### Density of states near the Fermi level, outward shift of the neighbours and maximum shift of a host atom of point defects in crystals that contain titanium

The table below lists the density of states near the Fermi level, outward shift of the neighbours and maximum shift of a host atom of 15 point defects in crystals that contain titanium, all calculated with PBEsol in VASP.

| crystal | crystal structure | defect | DOS within 0.4 eV of the Fermi level (states/eV per atom) | mean outward shift of neighbours (Å) | max. shift of a host atom (Å) |
|---|---|---|---|---|---|
| Ti4As3 | I-43d | Ti-on-As antisite, cell of 28 atoms | 0.8 | 0.1 | 0.12 |
| Ti2Al9W | P4/mmm | Al vacancy (site 1 of 4), cell of 23 atoms | 0.6 | 0.0 | 0.06 |
| ZrTiPd2Si4 | Pm | Zr-on-Pd antisite (7-fold site), cell of 32 atoms | 0.5 | 0.1 | 0.13 |
| ZrTi3N4 | Pm-3m | Zr vacancy, cell of 31 atoms | 0.4 | 0.0 | 0.11 |
| ZrTiSi2 | Pmc2_1 | Ti-on-Zr antisite, cell of 32 atoms | 0.4 | -0.1 | 0.08 |
| Hf2TiN3 | I4/mmm | N vacancy (next to 5 Hf and 1 Ti), cell of 29 atoms | 0.4 | 0.0 | 0.07 |
| Ti2GeC | P6_3/mmc | Ti vacancy, cell of 31 atoms | 0.4 | 0.1 | 0.07 |
| TiN | NiAs type | Ti vacancy, cell of 35 atoms | 0.4 | 0.1 | 0.08 |
| ZrTi2CN2 | I4mm | N-on-C antisite, cell of 30 atoms | 0.3 | 0.0 | 0.02 |
| Ba2TiNbO6 | P4/mmm | O vacancy (next to 2 Nb), cell of 29 atoms | 0.3 | 0.0 | 0.05 |
| ZrHfTi2Si8 | Pm | Si vacancy (site 6 of 8), cell of 23 atoms | 0.3 | 0.0 | 0.25 |
| ZrTi3Si8 | Cm | Si-on-Ti antisite (site 1 of 2), cell of 24 atoms | 0.3 | 0.0 | 0.14 |
| Ti2CN | Pmmn | Ti vacancy (next to 2 C and 4 N), cell of 31 atoms | 0.2 | 0.1 | 0.09 |
| HfTi3C2N2 | Pmm2 | Hf vacancy, cell of 31 atoms | 0.2 | 0.0 | 0.09 |
| TiTaWN3 | P-6 | Ti-on-Ta antisite, cell of 36 atoms | 0.1 | 0.0 | 0.03 |

Of the crystals listed, the Si vacancy in ZrHfTi2Si8 has the largest maximum shift of a host atom, 0.25 Å, and the N-on-C antisite in ZrTi2CN2 the smallest, 0.02 Å. Knowing the maximum shift of a host atom of a crystal in this table tells us little about its outward shift of the neighbours.